The table lists the effective hole mass, volume per atom and density of 8 crystals that contain cadmium, all calculated with revPBE+D3(BJ) in CP2K.

| crystal | structure | hole mass (mₑ) | volume per atom (Å³) | density (g/cm³) |
|---|---|---|---|---|
| Cd5TeSe4 | I-4m2 | 0.174 | 29.6 | 5.6 |
| ZnCdTe2 | R3m | 0.180 | 30.9 | 5.8 |
| MgZnCd2Te4 | I-4 | 0.238 | 32.2 | 5.3 |
| CdPbTeSe | P3m1 | 0.379 | 35.6 | 6.1 |
| Zn2Cd3SeS4 | R3m | 0.393 | 23.2 | 4.8 |
| Zn5CdSeS5 | P3m1 | 0.435 | 20.6 | 4.6 |
| Zn3CdF8 | C2/m | 2.175 | 13.0 | 4.9 |
| Mg3CdF8 | C2/m | 3.924 | 12.6 | 3.7 |

- Where the volume per atom is larger, the effective hole mass tends to be smaller.
- The tendency fails for CdPbTeSe against Cd5TeSe4: the volume per atom of CdPbTeSe is larger (35.6 Å³ versus 29.6 Å³), and still its effective hole mass is larger (0.379 mₑ versus 0.174 mₑ).
- The 4 crystals that contain tellurium have a mean effective hole mass of 0.243 mₑ, while the others average 1.732 mₑ.